### Magnesium interstitials: gap between filled and empty levels and defect formation energy

The table below gives the gap between filled and empty levels and defect formation energy of 8 magnesium interstitials, calculated with r2SCAN in the unnamed plane-wave code.

| crystal | crystal structure | defect | gap between filled and empty levels (eV) | defect formation energy (eV) |
|---|---|---|---|---|
| MgMnCr4Se8 | F-43m | Mg interstitial, cell of 29 atoms | 0.00 | 0.23 |
| MgHgS2 | P-4m2 | Mg interstitial, cell of 33 atoms | 0.49 | 0.31 |
| Mg2Zn3O5 | R3m | Mg interstitial, cell of 31 atoms | 0.89 | 0.83 |
| MgPbTeSe | R3m | Mg interstitial, cell of 29 atoms | 0.00 | 1.70 |
| Ba2MgP2 | Ibam | Mg interstitial, cell of 31 atoms | 0.00 | 1.88 |
| Mg2SiSnN4 | Pc | Mg interstitial, cell of 33 atoms | 1.43 | 3.47 |
| MgS | P6_3mc | Mg interstitial, cell of 65 atoms | 0.43 | 7.11 |
| MgO | wurtzite | Mg interstitial, cell of 37 atoms | 0.00 | 11.41 |

Within this set, knowing the defect formation energy of a crystal says little about its gap between filled and empty levels.